Results for crystals that contain lead: mean nearest-neighbour distance and density

The following 8 crystals that contain lead were calculated with MACE-MPA-0. The program was MACE 0.3.16. The table shows their mean nearest-neighbour distance and density. The mean atomic mass depends only on the formula. It is therefore not an outcome of the calculations.

| crystal | structure | mean nearest-neighbour distance (Å) | density (g/cm³) | mean atomic mass (u) |
|---|---|---|---|---|
| PdPbO2 | Imma | 2.15 | 8.891 | 86.40 |
| BaSn2PbO6 | Amm2 | 2.19 | 7.767 | 67.79 |
| Ba2SnPbO6 | P4/mmm | 2.28 | 7.438 | 69.66 |
| SrNb2Pb3O9 | P-3m1 | 2.15 | 7.002 | 69.27 |
| CdPbTe2O6 | Pm | 2.02 | 6.585 | 67.08 |
| MgPbSe2 | I4/mcm | 2.81 | 6.411 | 97.36 |
| MgFePbH6 | F-43m | 1.78 | 5.914 | 32.60 |
| CrMoPb2O8 | I-4m2 | 1.89 | 5.475 | 57.53 |

On the whole, the mean nearest-neighbour distance is larger where the mean atomic mass is higher. This is a tendency, not a law. Compare PdPbO2 and BaSn2PbO6. The mean atomic mass of PdPbO2 is higher, at 86.40 u against 67.79 u. Yet its mean nearest-neighbour distance is smaller: 2.15 Å against 2.19 Å. Among these crystals, the mean nearest-neighbour distance of MgPbSe2 is largest, namely 2.81 Å. That of MgFePbH6 is smallest, namely 1.78 Å. A caution is in order. Calculations like these do not establish that each crystal can be made, and some exist only on paper.